Computed electron affinity, band gap and mean nearest-neighbour distance of selected films with (110) faces

The table below gives the electron affinity, band gap and mean nearest-neighbour distance of 11 films with (110) faces, which I calculated with PBEsol in the unnamed plane-wave code.

```
crystal         crystal structure                    film  electron affinity (eV)  band gap (eV)  mean nearest-neighbour distance (Å)
MgZnTe2(110)                I-42d                   6.7 Å                     3.6          1.836                                2.621
Sn3Se3S2O(110)                  –   8 Å, O at the surface                     5.2          0.601                                2.407
AlN(110)              zinc blende                  15.5 Å                     3.0          2.771                                1.866
GeO2(110)                  rutile                   9.4 Å                     6.3          1.365                                1.851
HgZnTe2(110)                I-42d                  11.1 Å                     4.0          0.972                                2.644
AgCl(110)               rock salt                  15.4 Å                     4.7          0.827                                2.661
CuCl(110)             zinc blende                   5.6 Å                     3.9          1.431                                2.240
Pb2SeS(110)                  P4mm                  18.4 Å                     3.7          0.749                                2.824
SrCaF4(110)                     –  8 Å, Ca at the surface                     1.2          5.709                                2.317
TiO2(110)                       –  10 Å, O at the surface                     6.0          1.440                                1.882
CsCl(110)               CsCl type                   5.8 Å                     1.0          4.465                                3.420
```

I find the largest value of electron affinity for GeO2(110), 6.3 eV, and the smallest for CsCl(110), 1.0 eV. Crystals with a larger electron affinity mostly have a smaller band gap. TiO2(110) goes against this. Its electron affinity is larger than that of Pb2SeS(110) (6.0 eV against 3.7 eV), yet its band gap is larger (1.440 eV against 0.749 eV). Mean electron affinity: 5.8 eV for the 3 crystals that contain oxygen, 3.1 eV for the rest.